## Results for crystals that contain lithium: elastic constant C12, effective electron mass, Young's modulus and elastic constant C44

Listed in the table are the elastic constant C12, effective electron mass, Young's modulus and elastic constant C44 of 7 crystals that contain lithium, computed with r2SCAN using the unnamed code.

| crystal | C12 (GPa) | electron mass (mₑ) | Young's modulus (GPa) | C44 (GPa) |
|---|---|---|---|---|
| Na4LiBr5 (I4/mmm) | 17.2 | 0.340 | 35.2 | 12 |
| LiAlO2 (P4_12_12) | 74.4 | 0.485 | 138.9 | 65 |
| Li8GeO6 (P6_3cm) | 46.7 | 0.616 | 138.3 | 64 |
| LiRePb2O6 (Fm-3m) | 89.6 | 0.750 | 112.8 | 57 |
| NaLiTe (P4/nmm) | 5.3 | 0.455 | 39.3 | 16 |
| Li2LuInO4 (I-4m2) | 187.3 | 0.386 | 104.5 | 75 |
| LiInTe2 (I-42d) | 19.1 | 0.247 | 30.8 | 17 |

A higher Young's modulus and a larger effective electron mass tend to go together in these crystals, even if not every crystal fits the pattern. LiAlO2 and LiRePb2O6 are an example that does not fit. Although the Young's modulus of LiAlO2 is higher (138.9 GPa, versus 112.8 GPa for LiRePb2O6), its effective electron mass is smaller (0.485 mₑ, versus 0.750 mₑ). The 4 crystals that contain oxygen have a mean effective electron mass of 0.559 mₑ, while the rest average 0.347 mₑ.